The table summarizes WC results from GPAW 26.7.0 for the electron affinity, band gap and ionisation energy of 7 films that contain hafnium. The crystal structures had been relaxed beforehand with PBEsol.

| crystal | crystal structure | film | electron affinity (eV) | band gap (eV) | ionisation energy (eV) |
|---|---|---|---|---|---|
| HfO2(100) | – | 12 Å, O at the surface | 3.9 | 3.8 | 7.782 |
| Zr3Hf2O10(110) | – | 7 Å, Hf at the surface | 2.8 | 3.3 | 6.096 |
| HfGeO4(100) | I-4m2 | 7.7 Å | 3.9 | 2.7 | 6.681 |
| HfTiO4(100) | Pmma | 3.9 Å | 4.5 | 2.7 | 7.168 |
| Hf5S2O8(100) | – | 12 Å, S at the surface | 5.2 | 1.4 | 6.558 |
| HfTiSe4(010) | Pc | 12.9 Å | 5.2 | 0.5 | 5.749 |
| Hf5Se2O8(100) | – | 12 Å, Se at the surface | 5.1 | 0.2 | 5.315 |

- The largest band gap in the table belongs to HfO2(100) (3.8 eV), and the smallest to Hf5Se2O8(100) (0.2 eV).
- Broadly, crystals with a larger band gap tend to have a smaller electron affinity.
- Not every crystal follows this pattern. Compare Hf5S2O8(100) and Hf5Se2O8(100), whose band gap values are 1.4 eV and 0.2 eV, respectively. Although the band gap of Hf5S2O8(100) is larger, its electron affinity (5.2 eV) is larger than that of Hf5Se2O8(100) (5.1 eV).